# Crystals of space group I4_1/amd compared by maximum atomic spin moment, volume per atom and density

Listed are 16 crystals of space group I4_1/amd together with their maximum atomic spin moment, volume per atom and density. The values were calculated in the unnamed plane-wave code with PBE. The mean atomic mass is included for reference. It is derived from the composition, not calculated.

| crystal | max. spin moment of an atom (μB) | mean atomic mass (u) | volume per atom (Å³) | density (g/cm³) |
|---|---|---|---|---|
| VO2 | 0.9 | 28 | 10.98 | 4.180 |
| AlNi2O4 | 1.2 | 30 | 9.74 | 5.073 |
| CaMnO2 | 4.2 | 32 | 12.43 | 4.241 |
| CaFe2S4 | 1.3 | 40 | 18.50 | 3.590 |
| GdVO4 | 6.8 | 45 | 14.06 | 5.357 |
| ErVO4 | 2.9 | 47 | 13.48 | 5.795 |
| NaNdO2 | 2.9 | 50 | 15.48 | 5.341 |
| NaGdO2 | 6.8 | 53 | 14.54 | 6.061 |
| NdCuO2 | 2.8 | 60 | 14.86 | 6.697 |
| PrMg2 | 2.4 | 63 | 27.73 | 3.782 |
| CaMnSe2 | 4.3 | 63 | 23.07 | 4.553 |
| CaFe2Se4 | 1.5 | 67 | 22.03 | 5.035 |
| NdAgO2 | 2.8 | 71 | 15.98 | 7.382 |
| CsNdO2 | 2.9 | 77 | 21.32 | 6.021 |
| MnCdSe2 | 4.3 | 81 | 21.73 | 6.214 |
| CaFe2Te4 | 1.9 | 95 | 28.31 | 5.549 |

At the upper end of the volume per atom values stands CaFe2Te4, with 28.31 Å³. At the lower end stands AlNi2O4, with 9.74 Å³. Crystals with a higher mean atomic mass tend, on the whole, to have a larger volume per atom as well. NaGdO2 and CaFe2S4 illustrate that the relation is not strict: NaGdO2 has the higher mean atomic mass of the two (53 u against 40 u), yet the smaller volume per atom (14.54 Å³ against 18.50 Å³). Going down the group in the series CaFe2S4 18.50 Å³, CaFe2Se4 22.03 Å³, CaFe2Te4 28.31 Å³, the volume per atom rises at each step. Separating the 10 crystals that contain oxygen from the others gives mean volume per atom values of 14.29 Å³ and 23.56 Å³ respectively.